The following minimum direct gap, lattice thermal conductivity at 300 K and mean nearest-neighbour distance of 6 crystals that contain oxygen come from calculations I ran in the unnamed code with r2SCAN.

| crystal | minimum direct gap (eV) | lattice thermal conductivity at 300 K (W/(m K)) | mean nearest-neighbour distance (Å) |
|---|---|---|---|
| Zn2CdO3 (P3m1) | 0.39 | 10 | 1.99 |
| ZnCdO2 (Pmn2_1) | 0.53 | 10 | 2.02 |
| Zn2CdO3 (Imm2) | 0.56 | 16 | 2.00 |
| Ti2N2O (I4/mmm) | 1.38 | 25 | 1.88 |
| MgIn2O4 (spinel) | 2.60 | 25 | 2.07 |
| HfTi3O8 (C222) | 2.68 | 4 | 1.94 |

There is no evident tendency linking lattice thermal conductivity at 300 K and mean nearest-neighbour distance among these entries. Of all entries, MgIn2O4 shows the largest mean nearest-neighbour distance (2.07 Å) and Ti2N2O the smallest (1.88 Å).